For 14 crystals of three elements, net spin moments per atom were calculated with GPAW 26.7.0 at the PBE level, and the results are collected below. As for the mean atomic mass, it is given by the formula rather than computed.

| crystal | mean atomic mass (u) | net moment per atom (μB) |
|---|---|---|
| Fe2PtRu (P4/mmm) | 101.96 | 1.847 |
| LiFe6P4 (P-6m2) | 42.36 | 0.544 |
| Co3InN (Pm-3m) | 61.13 | 0.577 |
| TiTaAl4 (F222) | 56.12 | 0.067 |
| MnFeGe4 (I422) | 66.88 | 0.449 |
| MnNiO2 (P2/m) | 36.41 | 0.000 |
| Hf3V2N5 (Immm) | 70.74 | 0.331 |
| NbMnFe4 (P-6m2) | 61.87 | 1.658 |
| FeNi3Si2 (P-3m1) | 48.02 | 0.173 |
| MgMnF4 (Cmmm) | 25.87 | 0.833 |
| TiBrCl (Imma) | 54.41 | 0.667 |
| Mn3NiN (P-4m2) | 47.50 | 0.001 |
| Cs2ReCl6 (Fm-3m) | 73.86 | 0.333 |
| CrSnF6 (R-3) | 35.59 | 0.465 |

- Ranked by net spin moment per atom, Fe2PtRu stands at the top with 1.847 μB and MnNiO2 at the bottom with 0.000 μB.
- Across these crystals, mean atomic mass does not follow net spin moment per atom in any obvious way.
- Averaged over the 3 crystals that contain nickel, the net spin moment per atom is 0.058 μB, compared with 0.706 μB for all others.